This table brings together 18 crystals that contain oxygen and reports their effective hole mass and transverse speed of sound, which we compute with LDA in Quantum ESPRESSO. The mean atomic mass in the table follows from the formula and not from the calculations.

| crystal | structure | hole mass (mₑ) | transverse speed of sound (km/s) | mean atomic mass (u) |
|---|---|---|---|---|
| HfO2 | fluorite | 0.713 | 3.36 | 70 |
| GaInO3 | P6_3/mmc | 1.600 | 3.42 | 47 |
| Ca4Se3O | Pm-3m | 0.472 | 3.31 | 52 |
| Ba3MgO4 | Pm-3m | 0.783 | 2.84 | 63 |
| MgO | rock salt | 0.857 | 6.07 | 20 |
| SiSe2O6 | P2_1/c | 2.661 | 2.95 | 31 |
| Ca4SeO3 | Pm-3m | 0.508 | 4.16 | 36 |
| BaO | rock salt | 0.935 | 2.55 | 77 |
| Ca2SiGeO6 | Fm-3m | 0.870 | 5.59 | 28 |
| TiSiO4 | Cmmm | 1.741 | 5.97 | 23 |
| NbAlO4 | C2/c | 1.062 | 4.46 | 31 |
| TaAgO3 | cubic perovskite | 1.576 | 3.19 | 67 |
| ZnO | rock salt | 0.737 | 3.25 | 41 |
| ScAlO3 | R3c | 1.077 | 5.07 | 24 |
| SiO2 | rutile | 1.214 | 7.13 | 20 |
| Li2O | antifluorite | 1.327 | 6.04 | 10 |
| PbTiO3 | cubic perovskite | 0.404 | 3.51 | 61 |
| ZrCO4 | I4_1/amd | 2.123 | 4.86 | 28 |

A higher mean atomic mass usually goes with a lower transverse speed of sound, although the trend is not strict. One exception involves PbTiO3 and SiSe2O6. Although PbTiO3 has the higher mean atomic mass, with 61 u against 31 u, its transverse speed of sound of 3.51 km/s is higher than that of SiSe2O6, 2.95 km/s. SiO2 has the highest transverse speed of sound in the table, 7.13 km/s, and BaO the lowest, 2.55 km/s.